**Calculated density, Young's modulus and bulk modulus of crystals of three elements**

Here are the density, Young's modulus and bulk modulus of 10 crystals of three elements, as obtained from SevenNet-l3i5 calculations with SevenNet 0.13.0.

| crystal | structure | density (g/cm³) | Young's modulus (GPa) | bulk modulus (GPa) |
|---|---|---|---|---|
| Ge3Sn3As8 | R3 | 5.232 | 17.40 | 26.14 |
| In2SbAs | P3m1 | 5.362 | 42.02 | 41.78 |
| ZrVB2 | P4/mmm | 5.372 | 257.16 | 160.54 |
| NbMoB4 | P6/mmm | 7.060 | 244.67 | 292.09 |
| BaPt4O8 | R-3m | 8.077 | 83.64 | 62.79 |
| Fe2BiP | P-6m2 | 9.088 | 81.03 | 100.54 |
| Pt4Si3Ge5 | P-43m | 9.800 | 29.18 | 124.48 |
| HfPtSi | half-Heusler | 11.760 | 95.74 | 148.04 |
| Ta7CrN8 | P-3m1 | 13.825 | 362.64 | 302.63 |
| CoIrRu | P3m1 | 14.578 | 282.70 | 259.02 |

There is a tendency for the Young's modulus to be higher where the bulk modulus is higher. An exception to this is Pt4Si3Ge5 compared with BaPt4O8. Its bulk modulus is higher (124.48 GPa against 62.79 GPa), and still its Young's modulus (29.18 GPa) is lower than that of BaPt4O8 (83.64 GPa).